Calculated orbital moment of the most magnetic element and magnetocrystalline anisotropy energy for crystals that contain aluminium

This table covers orbital moment of the most magnetic element and magnetocrystalline anisotropy energy for 14 crystals that contain aluminium. The numbers come from calculations. They were run in GPAW with PBEsol.

| crystal | structure | orbital moment of the most magnetic element (μB) | magnetic anisotropy, positive for an easy axis (meV/atom) |
|---|---|---|---|
| Sc2AlCo | P4/mmm | 0.0415 | 0.0032 |
| Mn4Al5Co | P4/mmm | 0.0426 | 0.1250 |
| Mn2AlCo4Ge | P4/mmm | 0.0262 | 0.0022 |
| Mn3Al | Cu3Au type | 0.0155 | 0.0000 |
| Al3Co4Ge | Pmmm | 0.0155 | −0.0008 |
| Ti2MnAl2FePd2 | P-4m2 | 0.0188 | −0.0013 |
| Ti2Al5Co | P4/mmm | 0.0537 | 0.0061 |
| AlCo3 | Cu3Au type | 0.0974 | 0.0000 |
| MnAlCo2 | Heusler | 0.0254 | 0.0000 |
| Al2Fe4Co | R-3m | 0.0525 | 0.0902 |
| Mn6AlGa | P4/mmm | 0.0099 | −0.0740 |
| Ti2MnAl2FePt2 | P-4m2 | −0.0104 | −0.0445 |
| Mn2Al3Co | P4/mmm | 0.0426 | 0.1098 |
| AlFe3 | Fm-3m | 0.0670 | 0.0000 |

There is a trend here. Where the orbital moment of the most magnetic element is higher, the magnetocrystalline anisotropy energy is mostly higher as well. Not every pair fits. AlCo3 has the higher orbital moment of the most magnetic element, 0.0974 μB compared with 0.0426 μB for Mn4Al5Co. Its magnetocrystalline anisotropy energy, 0.0000 meV/atom, is lower than the 0.1250 meV/atom of Mn4Al5Co. A further exception follows. For AlFe3, the orbital moment of the most magnetic element is 0.0670 μB. For Sc2AlCo, it is 0.0415 μB. So AlFe3 has the higher orbital moment of the most magnetic element. But the magnetocrystalline anisotropy energy of AlFe3 is lower, at 0.0000 meV/atom against 0.0032 meV/atom for Sc2AlCo. The top value of the magnetocrystalline anisotropy energy belongs to Mn4Al5Co: 0.1250 meV/atom. The bottom value belongs to Mn6AlGa: −0.0740 meV/atom.